Computed mean nearest-neighbour distance, minimum direct gap and density of crystals of three elements

For 9 crystals of three elements, the table gives mean nearest-neighbour distance, minimum direct gap and density. The values come from r2SCAN+D3(BJ) calculations run in the unnamed code. The column of mean atomic mass is taken from the formulas alone.

| crystal | structure | mean atomic mass (u) | mean nearest-neighbour distance (Å) | minimum direct gap (eV) | density (g/cm³) |
|---|---|---|---|---|---|
| H8SeC9 | P2_1/c | 10.84 | 1.20 | 2.72 | 1.75 |
| H4C8N | P-1 | 8.78 | 1.17 | 1.61 | 1.44 |
| Y3NbO7 | Cmcm | 42.87 | 2.08 | 3.42 | 5.51 |
| FeC5O5 | C2/c | 17.81 | 1.20 | 3.91 | 1.97 |
| Li2HfF6 | P-31m | 34.04 | 1.99 | 8.42 | 5.28 |
| H2C3S2 | P2_1/c | 14.60 | 1.31 | 1.41 | 1.79 |
| ZrSn3Se8 | P2/m | 89.93 | 2.70 | 0.84 | 5.69 |
| HfSiO4 | I4_1/amd | 45.10 | 1.70 | 6.40 | 6.99 |
| BaTiO3 | P4mm | 46.64 | 2.09 | 2.66 | 6.05 |

No clear trend links minimum direct gap to density in this set. The minimum direct gap is largest for Li2HfF6 and smallest for ZrSn3Se8, at 8.42 eV and 0.84 eV respectively.